Crystals of two elements: volume per atom, density and band gap

Values of volume per atom, density and band gap for 6 crystals of two elements follow. They were calculated with PBE0 in VASP. The mean atomic mass requires no calculation, only the formula.

```
crystal    structure  volume per atom (Å³)  mean atomic mass (u)  density (g/cm³)  band gap (eV)
MgS         wurtzite                  22.6                 28.18             2.07           5.22
BP       zinc blende                  11.5                 20.89             3.01           2.67
Si3N4         P6_3/m                  10.3                 20.04             3.22           6.56
BeO        rock salt                   5.9                 12.51             3.53          11.10
InAs        wurtzite                  28.3                 94.87             5.57           1.10
ZnTe          P6_422                  26.0                 96.49             6.17           1.92
```

As the band gap rises, the volume per atom mostly falls. The trend does not hold for MgS and BP. MgS has the larger band gap, 5.22 eV against 2.67 eV, but its volume per atom is larger, 22.6 Å³ against 11.5 Å³. Of all entries, InAs has the largest volume per atom and BeO the smallest volume per atom, at 28.3 Å³ and 5.9 Å³.